## Lattice parameter a, entropy at 298 K, longitudinal speed of sound and Young's modulus across a set of crystals of the Cu3Au type

For 8 crystals of the Cu3Au type the table gives lattice parameter a, entropy at 298 K, longitudinal speed of sound and Young's modulus. The numbers were calculated with PET-OMAD-S, run in UPET.

\begin{tabular}{lrrrr}
\hline
crystal & a (Å) & entropy at 298 K (J/(K·mol of atoms)) & longitudinal speed of sound (km/s) & Young's modulus (GPa) \\
\hline
Cu3Ir & 3.6415 & 33.81 & 4.625 & 174.75 \\
Pt3Sn & 4.0035 & 43.32 & 3.967 & 166.71 \\
InCu3 & 3.7928 & 38.75 & 4.258 & 105.82 \\
LiAl3 & 3.9993 & 24.36 & 7.115 & 101.83 \\
ZrHg3 & 4.3567 & 50.78 & 3.200 & 82.56 \\
ScIn3 & 4.4475 & 41.83 & 3.657 & 69.76 \\
CaPb3 & 4.8627 & 52.97 & 2.524 & 40.52 \\
Li3Ag & 4.0293 & 29.36 & 3.469 & 28.31 \\
\hline
\end{tabular}

The Young's modulus spans from Li3Ag, at 28.31 GPa, to Cu3Ir, at 174.75 GPa. On the whole, the crystals with a higher Young's modulus are the ones with a smaller lattice parameter a. Take ScIn3 and Li3Ag: the Young's modulus is higher for ScIn3 (69.76 GPa against 28.31 GPa), but the lattice parameter a is larger (4.4475 Å against 4.0293 Å).